In the table, 14 crystals that contain oxygen are listed together with their mean nearest-neighbour distance and minimum direct gap, obtained from PBE+D3 calculations performed in GPAW.

```
crystal  structure  mean nearest-neighbour distance (Å)  minimum direct gap (eV)
SiP2O7      P6_3/m                               1.5649                      5.7
CsAuO         Cmcm                               2.3737                      1.7
Mg3ZnO4     P4/mmm                               2.1078                      3.5
SrCeO3        P3m1                               2.3002                      1.9
LiHO        P4/nmm                               1.3035                      4.3
SnO2        P6_222                               1.9405                      2.0
CO2         P6_222                               1.3946                      6.3
SnO2      I4_1/amd                               2.0710                      1.9
ZnO       wurtzite                               1.9909                      0.8
LiHO           R3m                               1.3094                      4.8
CeO2      fluorite                               2.3570                      2.0
SiO2        P6_222                               1.6291                      5.7
AlInO3         R32                               1.9840                      2.8
SiO2        rutile                               1.7790                      5.0
```

Of the crystals listed, CsAuO has the largest mean nearest-neighbour distance, 2.3737 Å, and LiHO (P4/nmm) has the smallest mean nearest-neighbour distance, 1.3035 Å. An inverse relation between minimum direct gap and mean nearest-neighbour distance is observed: a larger minimum direct gap mostly goes with a smaller mean nearest-neighbour distance. Compare CeO2 and ZnO: the minimum direct gap is larger for CeO2 (2.0 eV against 0.8 eV), whereas the mean nearest-neighbour distance of CeO2 is larger (2.3570 Å against 1.9909 Å). This does not follow the tendency.